### Exercise: comparing density, effective hole mass, effective electron mass and volume per atom across crystals of space group P-6m2 that contain nitrogen

Here we look at 10 crystals of space group P-6m2 that contain nitrogen. Their density, effective hole mass, effective electron mass and volume per atom were calculated with LDA, using CP2K 2026.2, and are collected in the table. With LDA, calculated volumes usually come out a little too small, so the densities come out a little too high.

```json
[
  {"crystal": "Al6PN5", "density (g/cm³)": 2.23, "hole mass (mₑ)": 1.5, "electron mass (mₑ)": 0.3, "volume per atom (Å³)": 16.282},
  {"crystal": "ScAlN2", "density (g/cm³)": 3.66, "hole mass (mₑ)": 0.4, "electron mass (mₑ)": 0.5, "volume per atom (Å³)": 11.327},
  {"crystal": "InBPN", "density (g/cm³)": 4.24, "hole mass (mₑ)": 0.4, "electron mass (mₑ)": 0.2, "volume per atom (Å³)": 16.717},
  {"crystal": "YAlN2", "density (g/cm³)": 4.42, "hole mass (mₑ)": 0.3, "electron mass (mₑ)": 0.2, "volume per atom (Å³)": 13.506},
  {"crystal": "AlB3P2N2", "density (g/cm³)": 2.43, "hole mass (mₑ)": 0.2, "electron mass (mₑ)": 0.3, "volume per atom (Å³)": 12.762},
  {"crystal": "GaB3P2N2", "density (g/cm³)": 3.03, "hole mass (mₑ)": 0.2, "electron mass (mₑ)": 0.3, "volume per atom (Å³)": 13.180},
  {"crystal": "Ga2B2AsN3", "density (g/cm³)": 4.28, "hole mass (mₑ)": 0.2, "electron mass (mₑ)": 0.2, "volume per atom (Å³)": 13.495},
  {"crystal": "B6PN5", "density (g/cm³)": 2.32, "hole mass (mₑ)": 0.1, "electron mass (mₑ)": 0.1, "volume per atom (Å³)": 9.879},
  {"crystal": "B4PN3", "density (g/cm³)": 2.32, "hole mass (mₑ)": 0.1, "electron mass (mₑ)": 0.1, "volume per atom (Å³)": 10.397},
  {"crystal": "B4AsN3", "density (g/cm³)": 3.04, "hole mass (mₑ)": 0.1, "electron mass (mₑ)": 0.1, "volume per atom (Å³)": 10.949}
]
```

The volume per atom ranges from 9.879 Å³ for B6PN5 up to 16.717 Å³ for InBPN. If we order the crystals by effective hole mass, the volume per atom mostly increases along the list as well. Check ScAlN2 and Ga2B2AsN3 for yourself. ScAlN2 has the larger effective hole mass (0.4 mₑ, against 0.2 mₑ for Ga2B2AsN3), yet its volume per atom (11.327 Å³) is smaller than that of Ga2B2AsN3 (13.495 Å³).